Using PBE+U as implemented in VASP, we computed the maximum atomic spin moments of 8 crystals that contain iron, and the table shows them side by side. The mean atomic mass column is read off the formula, not computed in the runs.

\begin{tabular}{lrr}
\hline
crystal & max. spin moment of an atom (μB) & mean atomic mass (u) \\
\hline
Ba5Fe2RuO10 (I4/mmm) & 4.1 & 58.9 \\
CsFe4O5F (C2/m) & 4.2 & 41.4 \\
Cs2KFe2O4 (Cc) & 4.2 & 53.4 \\
Sr3Fe2TeO9 (P-3m1) & 4.2 & 43.1 \\
Na4VFe3O8 (C2/m) & 4.3 & 27.4 \\
BaFeF5 (P2\_12\_12\_1) & 4.4 & 41.2 \\
Mn2FeReO6 (P2\_1/c) & 4.6 & 44.8 \\
EuFe10Mo2 (Immm) & 6.7 & 69.4 \\
\hline
\end{tabular}

At the top stands EuFe10Mo2, whose maximum atomic spin moment of 6.7 μB is the largest in the table. At the other end lies Ba5Fe2RuO10, at 4.1 μB. Knowing the maximum atomic spin moment of a crystal here says little about its mean atomic mass.